### Data brief on crystals of space group P-62m: densities of states near the Fermi level

I ran PBE calculations in GPAW 26.7.0 on 15 crystals of space group P-62m, and the table below collects their densities of states near the Fermi level. All calculations start from structures relaxed with PBEsol. Mean atomic masses come from the chemical formulas and are not part of the computed results.

\begin{tabular}{lrr}
\hline
crystal & mean atomic mass (u) & DOS within 0.2 eV of the Fermi level (states/eV per atom) \\
\hline
Sc6RhTe2 & 70 & 1.107 \\
WN & 99 & 0.812 \\
LuRuB & 96 & 0.736 \\
TiCoSi & 45 & 0.723 \\
MnPdSi & 63 & 0.686 \\
ZrRuBi & 134 & 0.673 \\
NbMnSi & 59 & 0.659 \\
NbCrSi & 58 & 0.532 \\
Sn3P2S3 & 64 & 0.502 \\
Zr3Cu4Pb2 & 105 & 0.439 \\
Zr3Cu4Ge2 & 75 & 0.364 \\
ZrRuB & 68 & 0.265 \\
NiPdSi & 64 & 0.238 \\
Hf3P2S3 & 87 & 0.148 \\
TaN & 97 & 0.095 \\
\hline
\end{tabular}

The density of states near the Fermi level is highest for Sc6RhTe2 and lowest for TaN, at 1.107 states/eV per atom and 0.095 states/eV per atom respectively. The mean atomic mass does not follow the density of states near the Fermi level in any clear way here.